# Calculated shear modulus, volume per atom and maximum zone-centre phonon frequency without LO shift of crystals that contain aluminium

This section reports the shear modulus, volume per atom and maximum zone-centre phonon frequency without LO shift of 10 crystals that contain aluminium. The values were computed at the PET-OMAD-S+D3(BJ) level using UPET 0.3.1.

| crystal | shear modulus (GPa) | volume per atom (Å³) | max. phonon at Γ, no LO shift (cm⁻¹) |
|---|---|---|---|
| AlGa3SbAs3 (Amm2) | 35 | 23.384 | 341 |
| Al5AsP4 (I-4) | 41 | 20.378 | 442 |
| Al2Cu2SeS3 (C2) | 30 | 18.240 | 447 |
| Al2SeS (P6_3mc) | 22 | 21.931 | 480 |
| Y2ScAlN4 (Cm) | 120 | 11.954 | 647 |
| Sc2AlInN4 (Cm) | 136 | 10.560 | 655 |
| Al3AsPN (P3m1) | 37 | 17.098 | 680 |
| ScAl2GaN4 (R3m) | 167 | 9.091 | 777 |
| LiAlSi2N4 (I-4) | 117 | 9.469 | 872 |
| AlBAsN (P-6m2) | 38 | 14.733 | 950 |

Where the volume per atom is larger, the shear modulus is mostly lower. The tendency does not hold for Al5AsP4 and Al3AsPN. Of the two, Al5AsP4 has the larger volume per atom, at 20.378 Å³ compared with 17.098 Å³. Its shear modulus, however, is higher: 41 GPa compared with 37 GPa. The 3 crystals that contain scandium have a mean shear modulus of 141 GPa. For the others, the mean is 46 GPa. The shear modulus ranges from 22 GPa for Al2SeS to 167 GPa for ScAl2GaN4.